The density of states near the Fermi level and work function shown here were obtained from PBEsol calculations in VASP 6.6.1 for 12 films with (10-10) faces.

\begin{tabular}{lrrrr}
\hline
crystal & crystal structure & film & DOS within 0.2 eV of the Fermi level (states/eV per atom) & work function (eV) \\
\hline
TiN(10-10) & NiAs type & 5.0 Å & 0.389 & 3.37 \\
InPt2Sn(10-10) & – & 7 Å, In at the surface & 0.390 & 4.02 \\
ZrRuAs(10-10) & P-62m & 17.0 Å & 0.662 & 3.73 \\
ScInTe2(10-10) & R-3m & 10.8 Å & 0.357 & 3.76 \\
Ni2Ge(10-10) & P6\_3/mmc & 6.9 Å & 0.707 & 4.81 \\
MoN(10-10) & P6\_3/mmc & 12.3 Å & 0.540 & 4.85 \\
SrCaLi4(10-10) & – & 11 Å, Sr at the surface & 0.784 & 2.59 \\
Ta2Nb2CN3(10-10) & – & 10 Å, C at the surface & 0.376 & 4.62 \\
TaN(10-10) & P-62m & 6.0 Å & 0.543 & 3.75 \\
RhPb(10-10) & P6/mmm & 18.0 Å & 0.576 & 4.06 \\
Nb3InN4(10-10) & – & 10 Å, In at the surface & 0.328 & 4.21 \\
LiTiS2(10-10) & P-3m1 & 5.9 Å & 0.759 & 4.70 \\
\hline
\end{tabular}

At the top end, the density of states near the Fermi level of SrCaLi4(10-10) was 0.784 states/eV per atom. At the bottom end was Nb3InN4(10-10), with a density of states near the Fermi level of 0.328 states/eV per atom. I looked for a link between work function and density of states near the Fermi level but found none that was clear in these data.